For 17 point defects in crystals that contain silicon, the maximum shift of a host atom, outward shift of the neighbours and defect formation energy were computed at the PET-OMat-S level in UPET 0.3.1 and are listed here.

```
crystal,crystal structure,defect,max. shift of a host atom (Å),mean outward shift of neighbours (Å),defect formation energy (eV)
CoNi3Si8,Pmmm,"Co-on-Ni antisite (site 1 of 2), cell of 24 atoms",0.02,-0.02,-0.414
SiGe2,Imma,"Si-on-Ge antisite (next to 2 Ge and 2 Si), cell of 30 atoms",0.05,-0.04,-0.038
SiC,P6_3mc,"C vacancy (site 2 of 2), cell of 31 atoms",0.05,0.04,3.541
Si4GeSn3,P-43m,"Si-on-Ge antisite, cell of 32 atoms",0.06,-0.06,0.055
ThIr2Si2,P4/nmm,"Ir vacancy (4-fold site), cell of 29 atoms",0.08,-0.03,2.607
W2MoSi5Ge,Cm,"Si vacancy (next to 1 Mo, 5 Si and 4 W), cell of 26 atoms",0.11,0.01,2.267
Ti2CoNiSi2,Pmn2_1,"Si vacancy (next to 1 Co, 3 Ni and 5 Ti), cell of 23 atoms",0.14,-0.07,3.344
RhSi,P2_13,"Si vacancy, cell of 31 atoms",0.15,0.04,1.278
Si4Ge5Sn,Cm,"Sn-on-Si antisite (site 4 of 4), cell of 30 atoms",0.19,0.18,0.184
MgAg2SiS4,I-4,"Si-on-S antisite, cell of 32 atoms",0.19,0.07,3.423
Ti2SiGe,Pmmm,"Si-on-Ti antisite (site 2 of 2), cell of 32 atoms",0.20,0.01,1.653
SiGe2C,Pmn2_1,"C vacancy, cell of 31 atoms",0.21,-0.08,1.558
Si5GeC4,Cm,"C vacancy (site 1 of 4), cell of 29 atoms",0.23,-0.10,3.085
GeSiC2,R3m,"Si-on-C antisite (site 2 of 2), cell of 28 atoms",0.28,0.26,1.303
BaSi2,CdI2 type,"Ba-on-Si antisite, cell of 54 atoms",0.37,0.30,3.747
TaSiC2,R3m,"Si vacancy, cell of 27 atoms",0.42,0.38,3.319
SiGeO4,I-4,"Ge vacancy, cell of 29 atoms",1.01,-0.30,9.517
```

No clear trend linked the maximum shift of a host atom to the outward shift of the neighbours in this set of crystals. At the top of the range for outward shift of the neighbours was the Si vacancy in TaSiC2 with 0.38 Å. At the bottom was the Ge vacancy in SiGeO4 with −0.30 Å. We considered neutral defects only, with energies given for exchange of atoms with the pure elements.